The table lists the lattice parameter a and c/a ratio of 6 crystals of space group P6_3/mmc that contain nitrogen, calculated with PBEsol in the unnamed code. The mean atomic mass is not a calculated result but follows directly from the formula.

| crystal | a (Å) | mean atomic mass (u) | c/a |
|---|---|---|---|
| Be3N2 | 2.837 | 11 | 3.422 |
| BN | 2.500 | 12 | 2.564 |
| Ti2AlN | 2.964 | 34 | 4.566 |
| NbN | 2.963 | 53 | 3.764 |
| Ti2InN | 3.054 | 56 | 4.547 |
| Zr2InN | 3.262 | 78 | 4.537 |

The largest lattice parameter a here belongs to Zr2InN (3.262 Å), and the smallest to BN (2.500 Å). There is a broad tendency for the mean atomic mass and the lattice parameter a to rise together, with some exceptions. BN and Be3N2 run against this trend. The mean atomic mass of BN is higher (12 u versus 11 u), while its lattice parameter a is smaller (2.500 Å versus 2.837 Å).